Consider the following 10 crystals that contain zirconium. Their minimum direct gap and effective electron mass were calculated using FLEUR at the PW91 level, and the results are given in the table. All geometries were taken from earlier relaxations with PBEsol.

| crystal | structure | minimum direct gap (eV) | electron mass (mₑ) |
|---|---|---|---|
| Sr2ZrSnO6 | I4/m | 4.222 | 0.517 |
| Ca2ZrHfO6 | P4/mmm | 3.751 | 0.516 |
| Sr2ZrSnO6 | P4/mmm | 3.112 | 0.328 |
| ZrSnPb2O6 | P4/mmm | 2.480 | 0.285 |
| ZrSnO4 | Cmmm | 2.217 | 0.374 |
| Lu2Zr2O7 | Fd-3m | 2.184 | 0.568 |
| ZrPtGe | half-Heusler | 1.876 | 1.123 |
| ZrSiO4 | Cmmm | 1.473 | 0.587 |
| ZrGeO4 | Cmmm | 1.440 | 0.377 |
| ZrSiC2 | P6_3mc | 0.698 | 0.221 |

No clear tendency links the minimum direct gaps to the effective electron masses of these crystals.